The table below lists the calculated minimum direct gap and surface energy of 9 films with (110) faces, obtained with PBE in FLEUR.

```
crystal       crystal structure    film  minimum direct gap (eV)  surface energy (J/m²)
GaP(110)            zinc blende   9.7 Å                    1.709                  0.754
KI(110)               CsCl type  12.3 Å                    3.060                  0.119
NaCl(110)             rock salt   4.0 Å                    4.516                  0.272
LiCl(110)             rock salt  20.0 Å                    5.229                  0.299
Sc2AlN3(110)             I4/mmm   6.6 Å                    0.867                  0.994
KCl(110)              CsCl type   8.1 Å                    4.187                  0.185
Na2Se(110)         antifluorite  19.4 Å                    2.020                  0.336
AlP(110)            zinc blende   3.9 Å                    2.440                  0.708
NaH(110)              rock salt   5.1 Å                    3.230                  0.475
```

If the rows are compared pairwise, the one with the larger minimum direct gap usually has the lower surface energy. Against the tendency, LiCl(110) combines a larger minimum direct gap than KI(110) (5.229 eV against 3.060 eV) with a surface energy that is higher (0.299 J/m² against 0.119 J/m²).

The 3 crystals that contain chlorine have a mean minimum direct gap of 4.644 eV. The others average 2.221 eV. Of all entries, LiCl(110) shows the largest minimum direct gap (5.229 eV), while Sc2AlN3(110) shows the smallest (0.867 eV).